# Table of formation energies for crystals of space group P-6m2

For 9 crystals of space group P-6m2, the formation energies were calculated with PBE in GPAW and collected in the table below. The mean atomic mass came from the formula alone and needed no calculation.

```
crystal     mean atomic mass (u)  formation energy (eV/atom)
HgPb5Te6                     167                       -0.27
NaCuHg                        96                        0.04
Hg3Ge3B2C2                    87                        1.01
LiRu6P4                       67                       -0.53
TaVB2                         63                        0.02
MgHfCu2O4                     49                       -1.66
Mn4AsP3                       48                       -0.40
Y2MgSiS6                      42                       -1.29
NaAl2CuO4                     26                       -2.10
```

The crystals with the higher mean atomic mass generally also had the higher formation energy. The tendency did not hold for HgPb5Te6 and Hg3Ge3B2C2. With a higher mean atomic mass (167 u against 87 u), HgPb5Te6 nevertheless had the lower formation energy of the two (-0.27 eV/atom against 1.01 eV/atom).

Hg3Ge3B2C2 showed the highest formation energy in the table (1.01 eV/atom), while the lowest formation energy, -2.10 eV/atom, was found for NaAl2CuO4. A mean formation energy of 0.26 eV/atom was found for the 3 crystals that contain mercury, compared with -0.99 eV/atom for the remainder.